**Calculated maximum gap near the Fermi level and substitution energy of nitrogen-doped crystals**

For 9 nitrogen-doped crystals, the maximum gap near the Fermi level and substitution energy were calculated with PBE using VASP and are given below.

| crystal | crystal structure | defect | max. gap near the Fermi level (eV) | substitution energy (eV) |
|---|---|---|---|---|
| Sc2O3 | C2/m | N-doped, cell of 30 atoms | 2.2 | 5.4 |
| MgZnO2 | Cm | N-doped, cell of 32 atoms | 1.0 | 5.6 |
| Zr2TeSO2 | P2_1 | N-doped, cell of 24 atoms | 1.4 | 1.9 |
| HfSi4C5 | I-4 | N-doped, cell of 40 atoms | 1.7 | -0.4 |
| BaTiO3 | Amm2 | N-doped, cell of 30 atoms | 0.9 | 5.1 |
| Sb4Te3S3 | – | N-doped, sheet, cell of 20 atoms | 0.5 | 2.6 |
| SnSiO4 | Cmmm | N-doped, cell of 24 atoms | 1.0 | 4.5 |
| TiSi4C5 | R3m | N-doped, cell of 40 atoms | 1.2 | -0.9 |
| Ba2ZrSnO6 | Fm-3m | N-doped, cell of 40 atoms | 3.0 | 5.3 |

The substitution energy varies without a discernible dependence on the maximum gap near the Fermi level. The maximum gap near the Fermi level spans from 0.5 eV for N-doped Sb4Te3S3 to 3.0 eV for N-doped Ba2ZrSnO6. All defects are neutral, and their energies refer to atoms exchanged with the pure elements.